This table holds calculated density, bulk modulus, formation energy and Young's modulus for 10 crystals that contain osmium. The calculations were done in UPET at the PET-OMat-S level.

| crystal | structure | density (g/cm³) | bulk modulus (GPa) | formation energy (eV/atom) | Young's modulus (GPa) |
|---|---|---|---|---|---|
| MgHfOs2C4 | P4mm | 10.76 | 212 | 0.345 | 144.75 |
| Co2Os | C2/c | 14.53 | 245 | 0.073 | 339.56 |
| Mg4OsN4 | P-43m | 4.98 | 128 | 0.069 | 168.52 |
| CoOs5 | R32 | 20.28 | 346 | 0.048 | 489.97 |
| Fe2NiOsB4 | Pm | 9.78 | 255 | −0.233 | 290.59 |
| Ti8Mn4Be3Os | Pm-3m | 6.38 | 155 | −0.296 | 171.03 |
| LuSc3Os8 | P3m1 | 14.87 | 229 | −0.393 | 169.46 |
| Sc4AlInOs2 | Pmmm | 7.70 | 100 | −0.510 | 137.31 |
| OsP2 | Pnnm | 9.33 | 205 | −0.521 | 318.44 |
| RuOsP4 | P2_1/c | 7.73 | 196 | −0.572 | 320.62 |

In most cases, the crystals with a higher density are also those with a higher bulk modulus. One exception is LuSc3Os8. Its density is higher than that of Fe2NiOsB4 (14.87 g/cm³ against 9.78 g/cm³), and still its bulk modulus, at 229 GPa, is lower than that of Fe2NiOsB4, at 255 GPa. The density ranges from 4.98 g/cm³ for Mg4OsN4 to 20.28 g/cm³ for CoOs5.